The table lists volume per atom and density of states near the Fermi level for 7 crystals of space group P4/mmm, calculated with r2SCAN+SOC in the unnamed code.

| crystal | volume per atom (Å³) | DOS within 0.2 eV of the Fermi level (states/eV per atom) |
|---|---|---|
| In5Ag | 24.3 | 0.4 |
| AgPd2Sn | 16.9 | 0.6 |
| In2CuIr | 16.8 | 0.5 |
| TiAl2Ru3 | 13.7 | 0.6 |
| Ga2CuIr | 13.6 | 0.3 |
| Al2CuIr | 13.2 | 0.3 |
| ZrHfC2 | 12.8 | 0.1 |

With almost equal volumes per atom, 13.7 Å³ and 13.6 Å³, TiAl2Ru3 and Ga2CuIr still differ clearly in density of states near the Fermi level: 0.6 states/eV per atom against 0.3 states/eV per atom. By and large, the crystals with the larger volume per atom are also those with the higher density of states near the Fermi level. Compare In5Ag with TiAl2Ru3. With 24.3 Å³, In5Ag has the larger volume per atom (against 13.7 Å³), yet its density of states near the Fermi level of 0.4 states/eV per atom is lower than the 0.6 states/eV per atom of TiAl2Ru3.